### Calculated band gaps of crystals that contain boron

We look at 8 crystals that contain boron. The table gives their band gaps. The values were calculated in GPAW 26.7.0 with RPBE+D3. Structure relaxation was done earlier, with PBE. The mean atomic mass needs no calculation of the crystal. The formula is enough.

| crystal | mean atomic mass (u) | band gap (eV) |
|---|---|---|
| CaBHO3 (P2_1/c) | 16.6 | 5.2 |
| Mg2B2O5 (P-1) | 16.7 | 5.3 |
| Al3BN4 (Cm) | 18.5 | 4.3 |
| Al6GaBN8 (Cm) | 22.2 | 3.7 |
| RbBe2BO3F2 (R32) | 22.3 | 6.2 |
| Al3BAs2P2 (Pmm2) | 37.9 | 0.8 |
| RbHg2BO3F2 (R32) | 64.8 | 1.0 |
| In2B (Pnnm) | 80.1 | 0.0 |

There is a trend. A larger band gap tends to go with a lower mean atomic mass. Compare RbBe2BO3F2 and CaBHO3. The band gap is larger for RbBe2BO3F2, 6.2 eV against 5.2 eV. Still, the mean atomic mass of RbBe2BO3F2 is higher, 22.3 u against 16.6 u. The mean band gap is 4.4 eV for the 4 crystals that contain oxygen. For the others it is 2.2 eV.